Lattice parameter c and mean nearest-neighbour distance: values for crystals of space group P4_2/mnm

For each of 8 crystals of space group P4_2/mnm, the table records the lattice parameter c and mean nearest-neighbour distance as calculated with WC in GPAW 26.7.0.

| crystal | c (Å) | mean nearest-neighbour distance (Å) |
|---|---|---|
| BeO | 2.71 | 1.63 |
| TiO2 | 2.95 | 1.95 |
| WO2 | 2.68 | 1.97 |
| FeF2 | 3.31 | 1.98 |
| SnO2 | 3.21 | 2.06 |
| HfO2 | 3.22 | 2.09 |
| ZrO2 | 3.23 | 2.09 |
| WSe2 | 3.33 | 2.48 |

As a rule, though not without exceptions, the crystals whose mean nearest-neighbour distance is larger also have the larger lattice parameter c. One exception is HfO2: its mean nearest-neighbour distance of 2.09 Å is larger than the 1.98 Å of FeF2, but its lattice parameter c, 3.22 Å, is smaller than that of FeF2, 3.31 Å. The mean nearest-neighbour distance ranges from 1.63 Å for BeO to 2.48 Å for WSe2. The mean nearest-neighbour distances of WO2 and FeF2, 1.97 Å and 1.98 Å, are nearly equal, whereas their lattice parameters c, 2.68 Å and 3.31 Å, are distinctly apart.